Results for crystals of space group C2/m, net spin moment per atom and formation energy

Below are the net spin moment per atom and formation energy for 9 crystals of space group C2/m, calculated with PBE+U as implemented in VASP 6.6.1.

| crystal | net moment per atom (μB) | formation energy (eV/atom) |
|---|---|---|
| CsKVF5 | 0.00 | -3.19 |
| Eu3Fe2O5 | 0.00 | -2.44 |
| YV4Ag3O12 | 0.01 | -2.06 |
| VMnCoO4 | 0.29 | -1.96 |
| Rb2CoCuF6 | 0.40 | -2.48 |
| Rb2Nb4Mn2O13 | 0.48 | -2.79 |
| Mn2CoCu3O6 | 0.83 | -1.38 |
| VMn5Ni2O12 | 1.20 | -1.71 |
| EuGdP6 | 1.76 | -0.66 |

The formation energy spans from -3.19 eV/atom for CsKVF5 up to -0.66 eV/atom for EuGdP6. There is a general tendency for the formation energy to be higher where the net spin moment per atom is larger, with some exceptions. One pair that goes against the trend is Rb2Nb4Mn2O13 and YV4Ag3O12. The net spin moment per atom is 0.48 μB for Rb2Nb4Mn2O13 and 0.01 μB for YV4Ag3O12, while the formation energy is -2.79 eV/atom and -2.06 eV/atom, so the formation energy of Rb2Nb4Mn2O13 is lower despite its larger net spin moment per atom.